This table gives calculated values of the lattice parameter a and formation energy for 15 crystals of space group P4_2/n that contain carbon. The calculations were carried out with PBE in VASP 6.6.1. The mean atomic mass needs no calculation, since it is determined by the formula of each crystal.

\begin{tabular}{lrrr}
\hline
crystal & mean atomic mass (u) & a (Å) & formation energy (eV/atom) \\
\hline
PrNi4C4 & 47.08 & 7.163 & 0.141 \\
NdNi4C4 & 47.45 & 7.125 & 0.130 \\
SmNi4C4 & 48.13 & 7.066 & 0.117 \\
LuNi4C4 & 50.87 & 6.896 & 0.117 \\
TmNi4C4 & 50.19 & 6.926 & 0.109 \\
TmCo4C4 & 50.30 & 6.992 & 0.084 \\
DyCo4C4 & 49.59 & 7.038 & 0.079 \\
NdFe4C4 & 46.18 & 7.078 & 0.060 \\
LuFe4C4 & 49.60 & 6.910 & 0.029 \\
DyFe4C4 & 48.21 & 6.969 & 0.022 \\
PrCr4C4 & 44.10 & 7.120 & 0.020 \\
LaCr4C4 & 43.88 & 7.161 & 0.011 \\
PrMn4C4 & 45.41 & 7.072 & -0.019 \\
LaMn4C4 & 45.19 & 7.107 & -0.029 \\
TmCr4C4 & 47.22 & 6.927 & -0.035 \\
\hline
\end{tabular}

The lattice parameter a and the mean atomic mass tend to move in opposite directions: most crystals with a larger lattice parameter a have a lower mean atomic mass. The comparison of NdNi4C4 with PrMn4C4 runs against this pattern. Although NdNi4C4 has a larger lattice parameter a (7.125 Å versus 7.072 Å), its mean atomic mass of 47.45 u is higher than that of PrMn4C4 (45.41 u). Of all the entries, LuNi4C4 shows the smallest lattice parameter a and PrNi4C4 the largest, with values of 6.896 Å and 7.163 Å respectively. Grouping the table shows a difference in lattice parameter a: a mean of 6.948 Å for the 3 crystals that contain thulium, and 7.059 Å for the rest.